Computed band gaps of crystals that contain phosphorus

For 11 crystals that contain phosphorus, the band gaps given here come from HSE06@PBE calculations run in GPAW 26.7.0. All crystal structures are those relaxed with PBE before the present runs. Unlike the other columns, the mean atomic mass follows directly from the formula.

| crystal | mean atomic mass (u) | band gap (eV) |
|---|---|---|
| Ga3AsP2 (I-4m2) | 57.7 | 1.8 |
| Zn2SiGeP4 (I-4) | 44.4 | 1.9 |
| Ba3MgP2O (P4/mmm) | 73.5 | 1.1 |
| Al3BSbAs2P (Amm2) | 49.3 | 1.6 |
| AlGa3In2As5P (P1) | 72.6 | 1.0 |
| Cs4Sb3As2P (Cm) | 107.8 | 0.9 |
| AlGa4Sb2As2P (Cm) | 73.0 | 0.8 |
| Al2Ga4As3P3 (Cm) | 54.2 | 1.7 |
| AlBP2 (R3m) | 24.9 | 1.3 |
| Al2Ga4Sb2AsP3 (Cm) | 62.0 | 1.0 |
| Ga3In3AsP5 (Cm) | 65.3 | 1.2 |

The band gaps span 0.8 eV (AlGa4Sb2As2P) to 1.9 eV (Zn2SiGeP4). Where the mean atomic mass is higher, the band gap is mostly smaller. Compare Ga3AsP2 with AlBP2: the mean atomic mass is 57.7 u against 24.9 u, while the band gap is 1.8 eV against 1.3 eV, so the band gap of Ga3AsP2 is larger despite its higher mean atomic mass. Averaged over the 4 crystals that contain antimony, the band gap is 1.1 eV, compared with 1.4 eV for the rest.